Table of films with (100) faces that contain oxygen with their ionisation energy, minimum direct gap and electron affinity

For 8 films with (100) faces that contain oxygen, the table gives ionisation energy, minimum direct gap and electron affinity. Everything in it was computed with PBE+D3 in VASP. Structural relaxation was done separately, with PBEsol, before any of these values were calculated.

| crystal | crystal structure | film | ionisation energy (eV) | minimum direct gap (eV) | electron affinity (eV) |
|---|---|---|---|---|---|
| Al2O3(100) | C2/m | 17.2 Å | 6.8 | 4.53 | 2.499 |
| CdSO4(100) | Pmn2_1 | 9.8 Å | 7.6 | 3.38 | 4.628 |
| GeO2(100) | rutile | 6.6 Å | 8.5 | 2.45 | 6.052 |
| Ga2O3(100) | C2/m | 6.0 Å | 7.0 | 2.28 | 4.782 |
| Li2CdSiO4(100) | C2/m | 19.2 Å | 2.7 | 2.01 | 0.930 |
| RbTlO(100) | P4/nmm | 12.7 Å | 3.5 | 1.09 | 2.886 |
| GeSnO4(100) | Cmmm | 9.7 Å | 7.7 | 0.68 | 7.055 |
| SiGeO4(100) | C2/m | 13.1 Å | 6.3 | 0.55 | 5.946 |

The ionisation energy ranges from 2.7 eV for Li2CdSiO4(100) up to 8.5 eV for GeO2(100). Crystals with a higher ionisation energy mostly have a larger electron affinity as well, though not in every case. It doesn't hold for CdSO4(100) and SiGeO4(100). With 7.6 eV against 6.3 eV, CdSO4(100) has the higher ionisation energy of the two, yet its electron affinity (4.628 eV) is smaller than that of SiGeO4(100) (5.946 eV).